The effective electron mass and lattice parameter c given here for 8 crystals of space group R3m that contain chlorine were obtained by calculation, using rev-vdW-DF2 as implemented in VASP 6.6.1.

```json
[
  {"crystal": "YbGeAsCl", "electron mass (mₑ)": 0.2, "c (Å)": 22.666},
  {"crystal": "YbGeBiCl", "electron mass (mₑ)": 0.2, "c (Å)": 22.165},
  {"crystal": "AgBiPCl", "electron mass (mₑ)": 0.3, "c (Å)": 20.966},
  {"crystal": "AgBiNCl", "electron mass (mₑ)": 0.4, "c (Å)": 20.508},
  {"crystal": "YbGePCl", "electron mass (mₑ)": 0.4, "c (Å)": 22.768},
  {"crystal": "AlInAsCl", "electron mass (mₑ)": 0.5, "c (Å)": 24.475},
  {"crystal": "GaInAsCl", "electron mass (mₑ)": 0.5, "c (Å)": 24.786},
  {"crystal": "ScInAsCl", "electron mass (mₑ)": 1.2, "c (Å)": 24.621}
]
```

The largest lattice parameter c in the table belongs to GaInAsCl, at 24.786 Å. The smallest belongs to AgBiNCl, at 20.508 Å. In most cases, a crystal whose lattice parameter c is larger also has an effective electron mass that is larger, although there are exceptions. Compare YbGeAsCl with AgBiNCl. Although YbGeAsCl has the larger lattice parameter c (22.666 Å, against 20.508 Å for AgBiNCl), its effective electron mass of 0.2 mₑ is smaller than the 0.4 mₑ of AgBiNCl.